### Calculated change in volume per atom and distance to the site's neighbours for arsenic-doped crystals

For 16 arsenic-doped crystals, the change in volume per atom and distance to the site's neighbours below were calculated with PBEsol in the unnamed code.

```
crystal,crystal structure,defect,change in volume (%),mean distance to neighbours (Å)
SrSi2,P4_332,"As-doped, cell of 24 atoms",1.1,2.501
BiFeO3,R3c,"As-doped, cell of 30 atoms",5.1,2.616
MnCuSb,half-Heusler,"As-doped, cell of 24 atoms",-1.5,2.485
Ti2SiGe,Pm,"As-doped, cell of 32 atoms",0.7,2.806
Ba2TiSnO6,Amm2,"As-doped, cell of 30 atoms",5.6,2.424
Pd,fcc,"As-doped, cell of 27 atoms",0.1,2.727
CdO,rock salt,"As-doped, cell of 32 atoms",4.3,2.556
Si6Ge3Sn,Imm2,"As-doped, cell of 30 atoms",0.2,2.454
VW2Si3Ge3,Cm,"As-doped, cell of 27 atoms",0.6,2.659
Bi3SbSe3,P2_1/m,"As-doped, cell of 28 atoms",0.3,2.793
Mg2CdSe3,Cc,"As-doped, cell of 36 atoms",0.2,2.601
SiGe3,P-4m2,"As-doped, cell of 32 atoms",1.3,2.506
MnTe2,Pa-3,"As-doped, cell of 24 atoms",6.3,2.604
Hf8CN4,R-3m,"As-doped, cell of 26 atoms",4.4,2.454
Ge,diamond,"As-doped, cell of 54 atoms",0.7,2.512
SnS2,Fd-3m,"As-doped, cell of 24 atoms",-2.0,2.491
```

Knowing the distance to the site's neighbours of a crystal in this table says little about its change in volume per atom. The largest change in volume per atom belongs to As-doped MnTe2, the smallest to As-doped SnS2.